The lattice parameters a of 9 crystals with the chalcopyrite structure follow. They were calculated with the unnamed code, using PBEsol. Unlike the other columns, the mean atomic mass follows from the formula.

| crystal | a (Å) | mean atomic mass (u) |
|---|---|---|
| ZnSiP2 | 5.353 | 38.9 |
| ZnGeP2 | 5.424 | 50.0 |
| CuInS2 | 5.483 | 60.6 |
| GaCuSe2 | 5.570 | 72.8 |
| ZnSnAs2 | 5.839 | 83.5 |
| GaAgSe2 | 5.917 | 83.9 |
| CdGeAs2 | 5.942 | 83.7 |
| LiInTe2 | 6.416 | 94.2 |
| AgInTe2 | 6.431 | 119.5 |

Of all entries, AgInTe2 has the largest lattice parameter a: 6.431 Å. At the other end is ZnSiP2, with 5.353 Å. In most cases a higher mean atomic mass goes with a larger lattice parameter a. This is a tendency, not a law. An exception: GaAgSe2 has a higher mean atomic mass than CdGeAs2 (83.9 u against 83.7 u). Its lattice parameter a is smaller all the same (5.917 Å against 5.942 Å). For the 3 crystals that contain indium, the lattice parameter a averages 6.110 Å. The remaining crystals average 5.674 Å.